Summary of density of states near the Fermi level, mean nearest-neighbour distance and work function in films that contain lead

The table lists the density of states near the Fermi level, mean nearest-neighbour distance and work function of 14 films that contain lead, calculated with PBEsol in the unnamed plane-wave code.

| crystal | crystal structure | film | DOS within 0.2 eV of the Fermi level (states/eV per atom) | mean nearest-neighbour distance (Å) | work function (eV) |
|---|---|---|---|---|---|
| SiGe3SnPb2C(010) | Amm2 | 16.6 Å | 0.3 | 2.352 | 4.33 |
| Si7Pb(11-20) | R3m | 9.9 Å | 0.3 | 2.372 | 4.53 |
| Pt4Si2GePb(100) | – | 7 Å, Pb at the surface | 0.4 | 2.437 | 4.42 |
| Si2Ge3Pb(010) | Imm2 | 12.2 Å | 0.2 | 2.465 | 4.70 |
| FeRu2Pb(110) | Heusler | 6.6 Å | 1.2 | 2.585 | 4.42 |
| Rh7Ge2Pb5(10-10) | – | 11 Å, Ge at the surface | 0.6 | 2.589 | 4.21 |
| Ta10Si3Pb2(101) | – | 10 Å, Pb at the surface | 0.7 | 2.600 | 4.07 |
| RhPb(10-10) | P6/mmm | 6.5 Å | 0.8 | 2.716 | 4.11 |
| ZrHf2MoPb2(001) | Immm | 22.7 Å | 0.5 | 2.916 | 4.10 |
| CdPbTe2(11-20) | R-3m | 11.2 Å | 0.1 | 2.936 | 4.55 |
| LiPb(110) | – | 10 Å, Pb at the surface | 0.5 | 2.975 | 4.15 |
| YbPbTe2(001) | – | 12 Å, Pb at the surface | 2.2 | 3.075 | 3.72 |
| ThPb(11-20) | R-3m | 8.7 Å | 0.9 | 3.314 | 3.27 |
| SnPb3(0001) | P6_3/mmc | 8.5 Å | 0.9 | 3.358 | 3.95 |

Crystals with a larger mean nearest-neighbour distance tend to have a smaller work function. Compare CdPbTe2(11-20) and SiGe3SnPb2C(010): CdPbTe2(11-20) has the larger mean nearest-neighbour distance, 2.936 Å against 2.352 Å, yet its work function of 4.55 eV is larger than the 4.33 eV found for SiGe3SnPb2C(010).